## Band gap, ionisation energy and electron affinity of films with (100) faces

We ran r2SCAN calculations in the unnamed code for 9 films with (100) faces. The table shows the resulting band gap, ionisation energy and electron affinity. All crystal structures had been relaxed with PBE before these calculations.

\begin{tabular}{lrrrrr}
\hline
crystal & crystal structure & film & band gap (eV) & ionisation energy (eV) & electron affinity (eV) \\
\hline
Cu2GeSe3(100) & Imm2 & 4.0 Å & 0.8 & 4.9 & 4.18 \\
TiVO4(100) & I-4m2 & 3.8 Å & 0.3 & 5.0 & 4.72 \\
Si2GeC(100) & Pmn2\_1 & 12.4 Å & 0.3 & 5.2 & 4.83 \\
CuAgAs2S2(100) & Pmn2\_1 & 5.8 Å & 1.3 & 5.2 & 3.88 \\
GaIn4As5(100) & Imm2 & 8.6 Å & 1.1 & 5.2 & 4.03 \\
BiSbSe3(100) & Pnma & 17.4 Å & 1.2 & 5.5 & 4.35 \\
ZnCd4Te5(100) & Imm2 & 9.2 Å & 1.9 & 5.6 & 3.72 \\
Au4N3F3(100) & C2 & 9.0 Å & 0.4 & 6.2 & 5.82 \\
TiWO5(100) & Pmn2\_1 & 3.8 Å & 3.1 & 7.3 & 4.23 \\
\hline
\end{tabular}

The band gap and the electron affinity mostly run against each other: a larger band gap usually means a smaller electron affinity. The trend fails for BiSbSe3(100) and Cu2GeSe3(100). BiSbSe3(100) has the larger band gap of the two, 1.2 eV against 0.8 eV. Still, its electron affinity is larger, at 4.35 eV against 4.18 eV. A further case is TiWO5(100) against CuAgAs2S2(100). With 3.1 eV, TiWO5(100)'s band gap is larger than the 1.3 eV of CuAgAs2S2(100). Even so, TiWO5(100)'s electron affinity of 4.23 eV is larger than the 3.88 eV of CuAgAs2S2(100).